Below are density, effective hole mass, band gap and volume per atom of 11 crystals that contain magnesium. All values were calculated in VASP 6.6.1 with PBE.

```
crystal,structure,density (g/cm³),hole mass (mₑ),band gap (eV),volume per atom (Å³)
Ba2MgB6O12,R-3,3.663,3.106,5.203,12.00
Mg2SiGeN4,P2_1,3.731,1.637,3.300,11.43
Mg2BeSeS2,P3m1,2.612,0.578,2.513,21.27
MgV2O6,C2/m,2.983,3.182,2.404,13.74
Mg2ZnPbTe4,R3m,4.767,0.937,1.249,36.21
Mg2Cd3Te4Se,Cm,4.767,0.510,1.085,33.97
MgZnCd2Te4,Ama2,5.028,0.239,0.994,34.05
Mg2Zn5CdSe8,R3m,4.619,0.433,0.962,25.16
MgZnCd2Te3Se,Pmm2,4.995,0.252,0.851,32.26
MgZnCd6Se5S3,Cm,4.784,0.309,0.837,27.23
Mg3Sn2PbSe3S3,Cm,5.028,0.281,0.579,23.41
```

At 5.203 eV, the band gap of Ba2MgB6O12 is the largest band gap in the table. At 0.579 eV, that of Mg3Sn2PbSe3S3 is the smallest band gap. A larger band gap tends to go with a larger effective hole mass, with some exceptions. The trend does not hold for MgZnCd2Te4 and MgZnCd6Se5S3. MgZnCd2Te4 has the larger band gap, 0.994 eV against 0.837 eV, but its effective hole mass is smaller, 0.239 mₑ against 0.309 mₑ. Mean band gap: 0.946 eV for the 5 crystals that contain cadmium, 2.541 eV for the rest. Measured volumes are usually slightly smaller than those from PBE, so measured densities are slightly higher.